Results for arsenic-doped crystals: maximum gap near the Fermi level and change in volume per atom

Here we have 9 arsenic-doped crystals. Their maximum gap near the Fermi level and change in volume per atom were computed with r2SCAN+rVV10, using the unnamed code.

```
crystal,crystal structure,defect,max. gap near the Fermi level (eV),change in volume (%)
SnS2,Fd-3m,"As-doped, cell of 24 atoms",0.257,-1.8
WMoSe2S2,P3m1,"As-doped, cell of 36 atoms",0.292,0.0
Sn3F8,P2_1/c,"As-doped, cell of 44 atoms",1.373,0.1
PbSbS2Br,C2/m,"As-doped, cell of 30 atoms",0.918,0.2
CuInS2,I-42d,"As-doped, cell of 32 atoms",0.292,0.7
ZnP2,Pna2_1,"As-doped, cell of 24 atoms",1.519,1.0
HgCN2,P2_1/c,"As-doped, cell of 32 atoms",1.268,1.9
MgAl2O4,Cmcm,"As-doped, cell of 70 atoms",4.407,1.9
ZnCN2,I-42d,"As-doped, cell of 32 atoms",2.998,5.3
```

The change in volume per atom runs from -1.8 % for As-doped SnS2 up to 5.3 % for As-doped ZnCN2. If you compare crystals two at a time, the one with the larger change in volume per atom mostly also has the larger maximum gap near the Fermi level. The tendency does not hold for As-doped CuInS2 and As-doped Sn3F8. The change in volume per atom is 0.7 % for As-doped CuInS2 and 0.1 % for As-doped Sn3F8, while the maximum gap near the Fermi level is 0.292 eV and 1.373 eV respectively, so the maximum gap near the Fermi level of As-doped CuInS2 is smaller. The 4 crystals that contain sulfur have a mean change in volume per atom of -0.2 %, and the others one of 2.0 %.